# Survey of crystals that contain platinum with respect to Fermi velocity and density of states near the Fermi level

Calculations with PBE in FLEUR MaX-R8.1 were carried out for 13 crystals that contain platinum. The table gives the resulting Fermi velocity and density of states near the Fermi level. The atomic positions and cell parameters were fixed at the result of a preceding relaxation with PBEsol. Unlike the other columns, the mean atomic mass is derived from the formula alone and was not calculated.

| crystal | structure | mean Fermi velocity (×10⁵ m/s) | DOS within 0.2 eV of the Fermi level (states/eV per atom) | mean atomic mass (u) |
|---|---|---|---|---|
| Pt3Ir | P-6m2 | 3.127 | 1.7 | 194.37 |
| LuPt3 | Cu3Au type | 4.045 | 0.7 | 190.05 |
| BaPtPb | P-6m2 | 5.419 | 0.6 | 179.87 |
| AgPt | WC type | 8.785 | 0.4 | 151.48 |
| BaPtSn | P-6m2 | 4.146 | 0.8 | 150.37 |
| PtRu3 | P-6m2 | 5.061 | 0.8 | 124.57 |
| InCuPt | half-Heusler | 9.614 | 0.4 | 124.48 |
| Ga2Pt | antifluorite | 10.535 | 0.4 | 111.51 |
| Cu3Pt | R-3m | 8.638 | 0.3 | 96.43 |
| ZnAlPt | half-Heusler | 9.770 | 0.4 | 95.81 |
| Co2NiPt | Pmmm | 2.994 | 1.1 | 92.91 |
| FeCo2Pt | P2/m | 3.001 | 0.9 | 92.20 |
| Li2PtSb | F-43m | 8.339 | 0.3 | 82.68 |

There is a general tendency for the Fermi velocity to be lower in crystals with a higher density of states near the Fermi level. Not every pair follows the trend, however. InCuPt has a higher density of states near the Fermi level than Li2PtSb, with 0.4 states/eV per atom compared with 0.3 states/eV per atom, but its Fermi velocity of 9.614 ×10⁵ m/s is higher than the 8.339 ×10⁵ m/s of Li2PtSb. Of the crystals in the table, Ga2Pt has the highest Fermi velocity at 10.535 ×10⁵ m/s, and Co2NiPt the lowest at 2.994 ×10⁵ m/s.